### Results for single layers that contain sulfur: electron affinity and band gap

This table gives the electron affinity and band gap of 7 single layers that contain sulfur as calculated with revPBE in GPAW 26.7.0. Lattice and atomic positions were taken from an earlier relaxation carried out with PBE.

| crystal | electron affinity (eV) | band gap (eV) |
|---|---|---|
| GeSnSe2S2 | 5.5 | 0.316 |
| Re2WS6 | 4.2 | 0.391 |
| ZrPtS4 | 5.2 | 0.801 |
| Sc2Bi2Te2SeS3 | 5.0 | 0.818 |
| Mg2GeSe6S | 4.5 | 1.518 |
| WMo2S6 | 4.1 | 1.622 |
| GeS | 3.2 | 1.825 |

As a rule, where the band gap is larger, the electron affinity is smaller. The band gap of Sc2Bi2Te2SeS3 is larger than that of Re2WS6, 0.818 eV compared with 0.391 eV, and still its electron affinity is larger: 5.0 eV for Sc2Bi2Te2SeS3, 4.2 eV for Re2WS6. For the 3 crystals that contain selenium, the electron affinity averages 5.0 eV. The others average 4.2 eV. In the electron affinity column, the top value is found for GeSnSe2S2 and the bottom value for GeS, 5.5 eV and 3.2 eV respectively.